## Calculated maximum atomic spin moment, ionisation energy and electron affinity of films with (110) faces

Using the unnamed code, the maximum atomic spin moment, ionisation energy and electron affinity of 10 films with (110) faces were calculated with r2SCAN. The results are tabulated below.

| crystal | crystal structure | film | max. spin moment of an atom (μB) | ionisation energy (eV) | electron affinity (eV) |
|---|---|---|---|---|---|
| TaCrO4(110) | I4_1md | 7.0 Å | 2.397 | 6.8 | 5.1 |
| NiMoO4(110) | Cmcm | 4.7 Å | 1.628 | 7.2 | 5.8 |
| Mg5Ni2O7(110) | – | 10 Å, Ni at the surface | 1.578 | 5.4 | 4.8 |
| Ba2FeBiO6(110) | Fm-3m | 8.7 Å | 3.971 | 5.1 | 4.1 |
| NiWO4(110) | P2/c | 7.1 Å | 1.652 | 7.7 | 6.1 |
| Cs2TlMoF6(110) | Fm-3m | 13.5 Å | 1.690 | 3.5 | 1.8 |
| NiAsO4(110) | I4_1md | 13.2 Å | 1.004 | 7.5 | 7.4 |
| Co2As2O7(110) | C2/m | 5.0 Å | 2.599 | 6.4 | 5.0 |
| NbVO4(110) | I4_1md | 9.4 Å | 1.464 | 5.7 | 5.2 |
| MgVO3(110) | Cmcm | 18.6 Å | 0.790 | 4.5 | 3.1 |

At the top of the range in maximum atomic spin moment stands Ba2FeBiO6(110) with 3.971 μB. At the bottom stands MgVO3(110) with 0.790 μB. Across the table, the electron affinity shows no clear dependence on the maximum atomic spin moment.